## Crystals of space group P6_3/mmc: band gaps from calculation

This table reports the band gaps of 11 crystals of space group P6_3/mmc, calculated with PBEsol using FLEUR MaX-R8.1. All crystal structures were relaxed beforehand with PBE+D3(BJ). Mean atomic masses were obtained from the formulas and are not outputs of the calculations.

```
crystal  band gap (eV)  mean atomic mass (u)
InTe              0.20                121.21
WSe2              0.83                113.93
HfSe2             0.00                112.14
LaBr2             0.00                 99.57
InSe              0.27                 96.90
SnSe2             0.00                 92.22
NbSe2             0.00                 83.62
WS2               0.84                 82.65
MoS2              0.73                 53.36
NbS2              0.00                 52.34
ZnO               0.62                 40.69
```

The crystals NbSe2 and WS2 have almost the same mean atomic mass, 83.62 u and 82.65 u, but clearly different values of band gap, 0.00 eV and 0.84 eV. No clear relation between the mean atomic mass and the band gap is apparent in this table. Compared with measurement, band gaps from PBEsol are usually too small.